We ran PBEsol calculations in VASP 6.6.1 on 17 crystals that contain bismuth, and what you see in the table are the resulting mean nearest-neighbour distance and density. The mean atomic mass is set by the formula alone, and the calculations don't enter into it.

| crystal | structure | mean nearest-neighbour distance (Å) | density (g/cm³) | mean atomic mass (u) |
|---|---|---|---|---|
| SrHfBi6 | P4/mmm | 3.3239 | 10.795 | 190.00 |
| La2BiN | P4/nmm | 2.6002 | 7.771 | 125.20 |
| ZnSiBi2 | I-42d | 2.6943 | 7.039 | 127.86 |
| Na3BiSe4 | I-43m | 2.7805 | 4.803 | 74.23 |
| Bi4SbAs3 | R3m | 2.8522 | 8.537 | 147.81 |
| Mg2BiSbN4 | I-4m2 | 2.2857 | 7.305 | 54.42 |
| Ta3NbGe4Bi2Sb2 | I4mm | 2.7588 | 11.379 | 132.31 |
| La3Pt3Bi4 | I-43d | 2.9127 | 11.831 | 183.79 |
| SrFePbBiO6 | F-43m | 2.0990 | 8.111 | 65.56 |
| Ca3Bi2 | P-3m1 | 3.2042 | 5.291 | 107.64 |
| MnCoBi | Pnma | 2.5304 | 10.645 | 107.62 |
| ScAlBiN3 | P3m1 | 2.2190 | 7.519 | 53.82 |
| CsRe2BiO8 | P-3m1 | 1.9423 | 5.354 | 70.19 |
| ZnBi | Pbca | 2.6860 | 8.670 | 137.18 |
| LiLaBi2 | P4/nmm | 3.0555 | 8.611 | 140.95 |
| GdBi | rock salt | 3.1469 | 9.757 | 183.12 |
| BiAs | zinc blende | 2.8593 | 6.549 | 141.95 |

For mean nearest-neighbour distance, the two ends are SrHfBi6 at 3.3239 Å and CsRe2BiO8 at 1.9423 Å. A crystal with a larger mean nearest-neighbour distance here usually also has a higher mean atomic mass, though it isn't a strict rule. If you compare Ca3Bi2 with Bi4SbAs3, it goes against the trend. Ca3Bi2 has the larger mean nearest-neighbour distance (3.2042 Å against 2.8522 Å), and still its mean atomic mass (107.64 u) is lower than that of Bi4SbAs3 (147.81 u). So two crystals can match in mean nearest-neighbour distance and still differ in mean atomic mass: Na3BiSe4 and Ta3NbGe4Bi2Sb2 have 2.7805 Å and 2.7588 Å, but 74.23 u and 132.31 u.